The maximum shift of a host atom, maximum atomic spin moment and outward shift of the neighbours shown below were not measured but calculated, with r2SCAN in VASP 6.6.1, for 8 nickel vacancies.

| crystal | crystal structure | defect | max. shift of a host atom (Å) | max. spin moment of an atom (μB) | mean outward shift of neighbours (Å) |
|---|---|---|---|---|---|
| Ni | fcc | Ni vacancy, cell of 26 atoms | 0.028 | 0.78 | -0.03 |
| AlNi3 | Cu3Au type | Ni vacancy, cell of 31 atoms | 0.048 | 0.42 | -0.02 |
| Ni20Sn3B6 | Fm-3m | Ni vacancy (14-fold site), cell of 28 atoms | 0.118 | 0.00 | 0.04 |
| NiP2O6 | C2/c | Ni vacancy (site 2 of 2), cell of 35 atoms | 0.560 | 1.92 | 0.24 |
| CoNi3 | Cmmm | Ni vacancy (next to 2 Co and 10 Ni), cell of 31 atoms | 0.077 | 2.01 | -0.04 |
| KNiPS4 | P4_2/mnm | Ni vacancy (site 2 of 2), cell of 27 atoms | 0.230 | 0.51 | 0.23 |
| CoNi | R-3m | Ni vacancy, cell of 31 atoms | 0.034 | 1.95 | -0.03 |
| KNiF3 | cubic perovskite | Ni vacancy, cell of 39 atoms | 0.185 | 1.71 | 0.19 |

There is a clear trend between the outward shift of the neighbours and the maximum shift of a host atom. On the whole, the crystals with a larger outward shift of the neighbours also show a larger maximum shift of a host atom. An exception can be found in the Ni vacancy in Ni and the Ni vacancy in CoNi3. With -0.03 Å, the Ni vacancy in Ni has a larger outward shift of the neighbours than the Ni vacancy in CoNi3 with -0.04 Å, yet its maximum shift of a host atom (0.028 Å) is smaller than the maximum shift of a host atom of the Ni vacancy in CoNi3 (0.077 Å). Of all the crystals listed, the Ni vacancy in NiP2O6 has the largest maximum shift of a host atom (0.560 Å) and the Ni vacancy in Ni the smallest (0.028 Å).